Here are 14 films with (001) faces, and for each one we've got the mean nearest-neighbour distance and net spin moment per atom, computed with PBE using VASP.

| crystal | crystal structure | film | mean nearest-neighbour distance (Å) | net moment per atom (μB) |
|---|---|---|---|---|
| NiWO4(001) | P2/c | 9.9 Å | 1.865 | 0.33 |
| FeB(001) | – | 7 Å, B at the surface | 1.940 | 0.72 |
| NiO(001) | rock salt | 6.3 Å | 2.075 | 0.78 |
| LiErO2(001) | I4_1/amd | 5.2 Å | 2.167 | 0.75 |
| MnO(001) | – | 11 Å, Mn at the surface | 2.221 | 2.43 |
| CrSi(001) | P2_13 | 4.6 Å | 2.262 | 0.00 |
| FeCo2Se4(001) | C2/m | 16.1 Å | 2.308 | 0.22 |
| Fe2Co2Ni(001) | C2/m | 5.5 Å | 2.447 | 1.97 |
| Fe4Co(001) | I4/mmm | 21.4 Å | 2.451 | 2.43 |
| Fe2Ni3(001) | Immm | 12.6 Å | 2.463 | 1.48 |
| FeNiCu3(001) | – | 11 Å, Fe at the surface | 2.470 | 0.67 |
| Fe2Ru(001) | Fmmm | 18.7 Å | 2.491 | 1.95 |
| Co2Ni2AuPt(001) | – | 13 Å, Au at the surface | 2.527 | 0.88 |
| CePtSi2(001) | Cmcm | 4.2 Å | 2.590 | 0.23 |

Of all the crystals listed, CePtSi2(001) comes out with the largest mean nearest-neighbour distance, 2.590 Å, while NiWO4(001) has the smallest, 1.865 Å. There's no obvious trend connecting mean nearest-neighbour distance with net spin moment per atom in these data. With mean nearest-neighbour distance at 2.447 Å and 2.470 Å, Fe2Co2Ni(001) and FeNiCu3(001) are practically twins there, but not in net spin moment per atom, where they have 1.97 μB and 0.67 μB.